Sheets that contain chlorine: electron affinity and effective electron mass

The entries in the table are the electron affinity and effective electron mass of 9 sheets that contain chlorine, computed with r2SCAN+D3(BJ) in VASP.

```
crystal             form  electron affinity (eV)  electron mass (mₑ)
ZrNCl           2 layers                     4.7               0.542
Bi2BrClO2       2 layers                     4.7               0.273
ScCl3           3 layers                     4.2               2.233
Cd2I3Cl         2 layers                     4.1               0.438
MgCd2Cl6        2 layers                     3.6               0.440
Cd3Br4Cl2   single layer                     3.6               0.415
ZnCdBr2Cl2      2 layers                     3.5               0.357
AlCl3           3 layers                     2.1               1.100
MgCl2           4 layers                     1.8               0.365
```

The effective electron mass ranges from 0.273 mₑ for Bi2BrClO2 to 2.233 mₑ for ScCl3. Knowing the effective electron mass of a crystal in this table tells us little about its electron affinity.